## Calculated volume per atom and density for crystals of space group P-3m1 that contain oxygen

Values of volume per atom and density for 10 crystals of space group P-3m1 that contain oxygen. They were calculated in MACE 0.3.16 with MACE-MPA-0. The column for mean atomic mass is not computed. It is taken from the chemical formula.

| crystal | volume per atom (Å³) | mean atomic mass (u) | density (g/cm³) |
|---|---|---|---|
| Ba3Sc2HfO9 | 14.910 | 55.0 | 6.1 |
| HfSnO4 | 30.250 | 60.2 | 3.3 |
| Ba3Ta2CoO9 | 14.229 | 65.1 | 7.6 |
| Na3TaNb2O9 | 12.796 | 38.6 | 5.0 |
| Rb3Cr2AgO8 | 18.707 | 42.6 | 3.8 |
| CsScMo2O8 | 21.475 | 41.5 | 3.2 |
| WMo2O9 | 14.306 | 43.3 | 5.0 |
| YIn2BiO6 | 15.140 | 62.4 | 6.8 |
| Na2ScInO4 | 15.171 | 33.7 | 3.7 |
| LaScO3 | 13.950 | 46.4 | 5.5 |

There is a tendency here. Crystals with a higher density usually have a smaller volume per atom. Compare YIn2BiO6 with Na3TaNb2O9. YIn2BiO6 has the higher density (6.8 g/cm³ against 5.0 g/cm³), but its volume per atom is larger (15.140 Å³ against 12.796 Å³).

Density is mean atomic mass over volume per atom. YIn2BiO6 has the larger volume per atom, but its mean atomic mass of 62.4 u exceeds the 38.6 u of Na3TaNb2O9 by enough to make it denser. Density ranges from 3.2 g/cm³ for CsScMo2O8 to 7.6 g/cm³ for Ba3Ta2CoO9.